For 6 crystals of three elements, the table gives minimum direct gap and effective hole mass. The values come from WC calculations that I run in GPAW. I relaxed the crystal structures beforehand with rev-vdW-DF2, a different method from the one behind these values. I include the mean atomic mass for comparison, but it comes straight from the formula, not from the calculations.

<table>
<tr><th>crystal</th><th>structure</th><th>minimum direct gap (eV)</th><th>hole mass (mₑ)</th><th>mean atomic mass (u)</th></tr>
<tr><td>GeSnSe2</td><td>Pmn2_1</td><td>0.767</td><td>0.218</td><td>87</td></tr>
<tr><td>ZnSnS2</td><td>P-6m2</td><td>1.264</td><td>1.258</td><td>62</td></tr>
<tr><td>Sc2Ge2Se5</td><td>P-3m1</td><td>0.714</td><td>0.704</td><td>70</td></tr>
<tr><td>CdSnCl4</td><td>C2/m</td><td>3.101</td><td>1.691</td><td>62</td></tr>
<tr><td>Mo4Te7Se</td><td>Pm</td><td>0.777</td><td>2.039</td><td>113</td></tr>
<tr><td>Ge2SeS</td><td>P2_1/m</td><td>1.020</td><td>0.467</td><td>64</td></tr>
</table>

Crystals with a higher mean atomic mass mostly have a smaller minimum direct gap, though not without exception. Against this tendency, Mo4Te7Se has a higher mean atomic mass than Sc2Ge2Se5 (113 u against 70 u) and yet a larger minimum direct gap (0.777 eV against 0.714 eV).